We calculate the formation energy, volume per atom, density and density of states near the Fermi level of 15 crystals that contain silver with PBEsol, using VASP 6.6.1, and collect the results in the table below.

| crystal | formation energy (eV/atom) | volume per atom (Å³) | density (g/cm³) | DOS within 0.2 eV of the Fermi level (states/eV per atom) |
|---|---|---|---|---|
| AgAuSn6Bi2 (P2) | -0.0405 | 25.9 | 9.2 | 0.406 |
| AgBiSe2 (P4/mmm) | -0.1604 | 24.1 | 8.2 | 0.261 |
| Li4InAgPb2 (R-3m) | -0.2760 | 18.7 | 7.4 | 0.324 |
| Ag2HgGe (F-43m) | 0.1806 | 18.5 | 11.0 | 0.422 |
| InAgAu4 (R3) | -0.1040 | 17.5 | 16.0 | 0.295 |
| Ag2W3 (Fmmm) | 0.2714 | 16.1 | 15.9 | 0.547 |
| NiCu2Ag3Sn2 (Amm2) | 0.0239 | 15.9 | 9.8 | 0.411 |
| Al5Ni2AgRu (Pmm2) | -0.0330 | 15.8 | 5.4 | 0.655 |
| NiCu2Ag3Sn2 (Pmm2) | 0.0132 | 15.8 | 9.8 | 0.335 |
| MnAg (CsCl type) | 0.4032 | 15.8 | 8.6 | 0.654 |
| Rb2MnAgF6 (Fm-3m) | -2.3350 | 15.7 | 4.7 | 0.213 |
| Ag2F (CdI2 type) | -0.6812 | 14.3 | 9.1 | 0.123 |
| Mn3Zn4Ag (Cmmm) | 0.0912 | 13.5 | 8.2 | 0.657 |
| Ag3BO3 (R32) | -0.8663 | 12.8 | 7.1 | 0.240 |
| LiAgH2O2 (Pm) | -0.9616 | 10.2 | 4.1 | 0.037 |

Mn3Zn4Ag shows the highest density of states near the Fermi level in the table, at 0.657 states/eV per atom, while LiAgH2O2 has the lowest, at 0.037 states/eV per atom. Most crystals that have a higher density of states near the Fermi level also show a higher formation energy. The tendency does not hold for Al5Ni2AgRu and Ag2HgGe. With 0.655 states/eV per atom against 0.422 states/eV per atom, Al5Ni2AgRu has the higher density of states near the Fermi level, yet its formation energy (-0.0330 eV/atom) is lower than that of Ag2HgGe (0.1806 eV/atom). On average, the density of states near the Fermi level comes to 0.508 states/eV per atom for the 3 crystals that contain manganese and to 0.338 states/eV per atom for the rest.

Whether all of these crystals can be made remains open, since calculations of this kind do not show it. Some exist only on paper.